Table of electron affinity, surface energy, band gap and ionisation energy for films that contain mercury

The table lists the electron affinity, surface energy, band gap and ionisation energy of 10 films that contain mercury, as calculated with r2SCAN in VASP 6.6.1.

| crystal | crystal structure | film | electron affinity (eV) | surface energy (J/m²) | band gap (eV) | ionisation energy (eV) |
|---|---|---|---|---|---|---|
| Mg2Cd2HgTeSe4(100) | C2 | 4.8 Å | 4.27 | 0.604 | 1.634 | 5.906 |
| Zn3Hg2SeS4(11-20) | R3m | 4.0 Å | 3.74 | 0.258 | 2.268 | 6.005 |
| ZnBeHgTe3(010) | Cm | 8.5 Å | 3.47 | 0.245 | 1.940 | 5.411 |
| ZnCdHgTe3(11-20) | P3m1 | 6.7 Å | 3.78 | 0.234 | 1.585 | 5.369 |
| ZnHgTeS(11-20) | P3m1 | 6.5 Å | 4.07 | 0.231 | 1.764 | 5.838 |
| Cd2Hg3Te3Se2(010) | Cm | 6.9 Å | 4.10 | 0.229 | 1.273 | 5.377 |
| ZnHgSe2(11-20) | P3m1 | 4.1 Å | 3.75 | 0.182 | 2.317 | 6.065 |
| HgSe(110) | zinc blende | 13.0 Å | 4.98 | 0.173 | 0.517 | 5.500 |
| Zn2CdHg3Te6(010) | Cm | 13.4 Å | 4.08 | 0.166 | 1.270 | 5.354 |
| ZnHg2Te3(010) | Imm2 | 13.8 Å | 4.26 | 0.157 | 0.908 | 5.172 |

On the whole, a larger band gap goes together with a smaller electron affinity in this table. An exception is found in Mg2Cd2HgTeSe4(100) and Zn2CdHg3Te6(010): although the band gap of Mg2Cd2HgTeSe4(100) is larger (1.634 eV against 1.270 eV), its electron affinity is larger than that of Zn2CdHg3Te6(010) (4.27 eV against 4.08 eV). Similarly, ZnHgSe2(11-20) and ZnBeHgTe3(010) do not conform. The band gap of ZnHgSe2(11-20), 2.317 eV, is larger than the 1.940 eV of ZnBeHgTe3(010). Even so, the electron affinity of ZnHgSe2(11-20) (3.75 eV) is larger than that of ZnBeHgTe3(010) (3.47 eV).